Calculated density of states near the Fermi level, work function and surface energy of films with (010) faces that contain molybdenum

For 9 films with (010) faces that contain molybdenum, the density of states near the Fermi level, work function and surface energy were calculated with PBEsol in Quantum ESPRESSO and are given in the table.

```
crystal         crystal structure    film  DOS within 0.2 eV of the Fermi level (states/eV per atom)  work function (eV)  surface energy (J/m²)
W3MoSi8(010)                 Immm  11.7 Å                                                       0.48                4.52                  2.781
WMo2Si6(010)                 Immm   7.8 Å                                                       0.52                4.50                  2.656
MoP2(010)                  Cmc2_1  11.2 Å                                                       0.26                4.84                  1.589
WMo(010)                     Cmme   6.7 Å                                                       0.83                4.87                  3.404
WMo3(010)                    Immm   6.7 Å                                                       0.97                4.80                  3.339
VMo2Si5Ge(010)                 Cm   9.0 Å                                                       0.63                4.26                  2.290
WMoSi4(010)                  Cmmm   7.8 Å                                                       0.50                4.46                  2.666
Hf2TiMoC4(010)               C2/m   7.9 Å                                                       0.33                3.63                  3.411
WMo3Si8(010)                 Immm   7.8 Å                                                       0.59                4.50                  2.638
```

No clear link between work function and density of states near the Fermi level appears here. The 6 crystals that contain tungsten have a mean work function of 4.61 eV, the others one of 4.24 eV.